The volume per atom, density and band gap of 10 crystals that contain zinc were calculated with the unnamed code at the r2SCAN level and are collected in the table. The mean atomic mass follows from the formula alone and needs no calculation.

| crystal | structure | volume per atom (Å³) | density (g/cm³) | band gap (eV) | mean atomic mass (u) |
|---|---|---|---|---|---|
| ZnSnP2 | I-42d | 22.60 | 4.52 | 1.24 | 61.5 |
| ZnCdSe2 | P-4m2 | 25.68 | 5.43 | 1.31 | 83.9 |
| KZnCl3 | cubic perovskite | 23.53 | 2.98 | 2.27 | 42.2 |
| ZnW | Fd-3m | 15.01 | 13.79 | 0.00 | 124.6 |
| ZnBr2 | fluorite | 24.97 | 4.99 | 0.19 | 75.1 |
| Zn2As | I4/mmm | 16.95 | 6.72 | 0.00 | 68.6 |
| ZnGeP2 | I-42d | 19.89 | 4.17 | 1.49 | 50.0 |
| Zn2W | P6_3/mmc | 14.84 | 11.73 | 0.00 | 104.9 |
| ZnCu | CsCl type | 12.43 | 8.61 | 0.00 | 64.5 |
| Zn2As | cubic Laves | 16.44 | 6.92 | 0.00 | 68.6 |

The band gap generally runs against the density: where one is higher, the other is usually smaller. The tendency does not hold for ZnCdSe2 against ZnSnP2: the density is higher for ZnCdSe2 (5.43 g/cm³ against 4.52 g/cm³), whereas its band gap is larger (1.31 eV against 1.24 eV).